## Crystals of space group Amm2 that contain oxygen: volume per atom and band gap

This table gives calculated values of the volume per atom and band gap for 12 crystals of space group Amm2 that contain oxygen. The calculations were carried out with PBE in the unnamed code.

```
crystal,volume per atom (Å³),band gap (eV)
VMoO5,12.5,0.00
ZrTi3O8,12.7,3.06
VWO5,12.8,0.00
KTaO3,13.1,2.27
Mg2ZnGeO4,13.9,1.33
ZrFe2WO8,14.1,0.20
ZrGePb2O6,14.3,2.55
Ba2ZrTiO6,14.4,2.84
ZnPt3S4O2,16.1,0.00
SrNd4PbO8,16.8,0.54
Ba2NbPbO6,16.9,0.00
TaNb2BiO10,18.1,1.20
```

Averaged over the 4 crystals that contain zirconium, the band gap is 2.16 eV. For the remaining crystals the mean is 0.67 eV. The volume per atom does not follow the band gap in any evident way here.